### Crystals that contain yttrium: effective electron mass, minimum direct gap, effective hole mass and volume per atom

The table holds calculated effective electron mass, minimum direct gap, effective hole mass and volume per atom for 9 crystals that contain yttrium. The method was r2SCAN, and the program was VASP.

| crystal | structure | electron mass (mₑ) | minimum direct gap (eV) | hole mass (mₑ) | volume per atom (Å³) |
|---|---|---|---|---|---|
| LaYAl2O6 | P4/mmm | 0.513 | 4.1 | 1.52 | 10.41 |
| Na3CaYSe4 | P-43m | 0.539 | 3.3 | 1.23 | 30.69 |
| YAl3N4 | Pm-3m | 0.334 | 2.2 | 0.44 | 10.33 |
| Y3Sc2GaN6 | P3m1 | 0.316 | 1.4 | 0.55 | 12.69 |
| Lu2YAlO6 | R-3 | 0.484 | 4.6 | 2.06 | 12.31 |
| YAlGa2N4 | I-4m2 | 0.277 | 1.0 | 0.38 | 10.80 |
| Y4HfSi3O14 | R-3m | 0.995 | 5.0 | 1.58 | 10.80 |
| YInSi2O7 | C2 | 0.476 | 4.4 | 2.52 | 12.48 |
| LaY2AlO6 | Pmn2_1 | 0.534 | 4.4 | 2.20 | 13.92 |

The minimum direct gap and the effective electron mass mostly rise together. A crystal with a larger minimum direct gap usually has a larger effective electron mass. Not every pair follows the trend. Take Lu2YAlO6 and Na3CaYSe4, with a minimum direct gap of 4.6 eV and 3.3 eV. The effective electron mass values are 0.484 mₑ and 0.539 mₑ. So the effective electron mass of Lu2YAlO6 is smaller, against the trend.

Whether all of these crystals can be made is not shown by calculations of this kind. Some exist only on paper.